**Calculated maximum atomic spin moment and maximum gap near the Fermi level of point defects in crystals that contain oxygen**

Below are 9 point defects in crystals that contain oxygen. For each, maximum atomic spin moment and maximum gap near the Fermi level were calculated with PBE0, using the unnamed code. The crystal structures were relaxed beforehand with PBEsol, a different method.

```
crystal	crystal structure	defect	max. spin moment of an atom (μB)	max. gap near the Fermi level (eV)
KLaRu2O6	Amm2	Ta-doped, cell of 30 atoms	1.164	1.191
PbO2	Pbcn	Pb vacancy, cell of 23 atoms	0.859	1.268
MgZn2O3	I-4m2	Fe-doped, −2.4% biaxial strain in the (001) plane, cell of 54 atoms	3.223	1.857
Li4Co3OF8	Cm	Li vacancy (site 4 of 4), cell of 47 atoms	2.780	1.877
AlGaO3	Cm	Pb-doped, cell of 30 atoms	0.164	1.933
Mg3Zn2O5	R-3m	N-doped, cell of 40 atoms	0.547	3.072
Sc2TiSiO7	Cm	Cu interstitial, cell of 34 atoms	0.593	3.096
HfO2	P2_1/c	Hf vacancy, cell of 23 atoms	0.772	3.309
ScAl2InO6	R3	Zn-doped, cell of 40 atoms	0.114	4.740
```

A larger maximum gap near the Fermi level mostly goes with a smaller maximum atomic spin moment. The Hf vacancy in HfO2 and Pb-doped AlGaO3 break the trend. The maximum gap near the Fermi level is larger for the Hf vacancy in HfO2 (3.309 eV) than for Pb-doped AlGaO3 (1.933 eV). The maximum atomic spin moment is larger for the Hf vacancy in HfO2 (0.772 μB) than for Pb-doped AlGaO3 (0.164 μB). Fe-doped MgZn2O3 and Ta-doped KLaRu2O6 form a further exception. Fe-doped MgZn2O3 has the larger maximum gap near the Fermi level (1.857 eV, with 1.191 eV for Ta-doped KLaRu2O6). Its maximum atomic spin moment is nevertheless larger (3.223 μB, with 1.164 μB for Ta-doped KLaRu2O6). The maximum gap near the Fermi level is largest for Zn-doped ScAl2InO6 (4.740 eV) and smallest for Ta-doped KLaRu2O6 (1.191 eV).